### Young's modulus and bulk modulus of crystals of four elements

We calculated the Young's modulus and bulk modulus of 10 crystals of four elements with PBEsol, using VASP, and the results are collected in the table.

```
crystal             Young's modulus (GPa)  bulk modulus (GPa)
In3AsPN (Imm2)                       80.7                76.8
GaIn5As3P3 (P3m1)                    77.3                61.6
ZnCdHgS3 (P3m1)                      54.2                64.6
In2Cu2SeS3 (C2)                      68.0                72.1
MgBeCd2Te4 (P3m1)                    39.7                42.3
Mg2Ag2SbAs (P-4m2)                   41.8                71.0
MgCdSn2O6 (R3)                      160.6               144.6
MgZn2CdS4 (Amm2)                     64.5                68.4
Be3HgSe2S2 (Pmm2)                   103.0                78.0
HfVCN (P4/mmm)                      463.2               279.8
```

No crystal in the table exceeds HfVCN in Young's modulus, which reaches 463.2 GPa there, and none falls below MgBeCd2Te4, at 39.7 GPa. The bulk modulus and the Young's modulus tend to move together. A higher bulk modulus usually comes with a higher Young's modulus, but not in every case. The tendency does not always hold. For Mg2Ag2SbAs the bulk modulus is 71.0 GPa, for GaIn5As3P3 it is 61.6 GPa. The Young's modulus of Mg2Ag2SbAs is 41.8 GPa, which is lower than the 77.3 GPa of GaIn5As3P3.